## Change in volume per atom, maximum atomic spin moment and substitution energy of silicon-doped crystals

This table holds calculated change in volume per atom, maximum atomic spin moment and substitution energy for 12 silicon-doped crystals. The calculations used PBE and were run in the unnamed plane-wave code.

```
crystal     crystal structure                      defect  change in volume (%)  max. spin moment of an atom (μB)  substitution energy (eV)
Mg2As2O7                 C2/m  Si-doped, cell of 33 atoms                 -1.07                              0.32                      -2.7
AlGaFeCo                 P4mm  Si-doped, cell of 32 atoms                 -0.91                              0.48                      -0.9
Ti4Bi2O11                C2/m  Si-doped, cell of 34 atoms                 -0.13                              0.10                      -0.7
CrNiAs                  P-62m  Si-doped, cell of 27 atoms                 -1.30                              2.72                      -0.5
CeCu2Ge2               I4/mmm  Si-doped, cell of 25 atoms                 -0.75                              0.60                      -0.2
CrSb2                    Pnnm  Si-doped, cell of 24 atoms                 -2.74                              2.91                       0.6
CsPH2O4                P2_1/m  Si-doped, cell of 32 atoms                  4.97                              0.13                       0.7
Mg3BN3               P6_3/mmc  Si-doped, cell of 56 atoms                  1.19                              0.11                       2.7
Al3GaIn2N6               P3m1  Si-doped, cell of 36 atoms                  4.46                              0.22                       4.6
YSc5In2N8                 R3m  Si-doped, cell of 48 atoms                  4.40                              0.15                       4.8
Sc4AlInN6                  C2  Si-doped, cell of 48 atoms                  3.87                              0.17                       6.3
AlN               zinc blende  Si-doped, cell of 54 atoms                  3.41                              0.18                       8.4
```

The maximum atomic spin moment and the change in volume per atom tend to move in opposite directions in this table. An exception: Si-doped Al3GaIn2N6 has a larger maximum atomic spin moment than Si-doped Ti4Bi2O11 (0.22 μB against 0.10 μB), yet its change in volume per atom of 4.46 % is larger than the -0.13 % of Si-doped Ti4Bi2O11. For Si-doped CrSb2 the maximum atomic spin moment is 2.91 μB, the largest value here. For Si-doped Ti4Bi2O11 it is 0.10 μB, the smallest value.